I calculated the net spin moment per atom, mean nearest-neighbour distance and density of states near the Fermi level of 8 crystals of three elements with PBE in SIESTA, and the table below lists the results.

| crystal | structure | net moment per atom (μB) | mean nearest-neighbour distance (Å) | DOS within 0.2 eV of the Fermi level (states/eV per atom) |
|---|---|---|---|---|
| Fe2CoPt | Cmmm | 1.901 | 2.62 | 1.0 |
| TiVSi | half-Heusler | 1.195 | 2.61 | 1.0 |
| Co2NiPt | Cmmm | 1.151 | 2.56 | 1.1 |
| Fe3Ni2Pt | P4/mmm | 1.676 | 2.54 | 0.7 |
| Fe2Ni3Pt3 | Pmm2 | 1.199 | 2.54 | 0.7 |
| CoNi2Rh | C2/m | 0.996 | 2.52 | 1.2 |
| AlCoNi | half-Heusler | 0.421 | 2.38 | 1.6 |
| CrW3N4 | P3m1 | 0.245 | 1.95 | 0.5 |

The net spin moment per atom and the mean nearest-neighbour distance tend to rise together in this table, although a few rows break the pattern. Fe3Ni2Pt and TiVSi do not fit the trend: net spin moment per atom 1.676 μB against 1.195 μB, yet mean nearest-neighbour distance 2.54 Å against 2.61 Å, so the mean nearest-neighbour distance of Fe3Ni2Pt is smaller. The net spin moment per atom runs from 0.245 μB for CrW3N4 up to 1.901 μB for Fe2CoPt.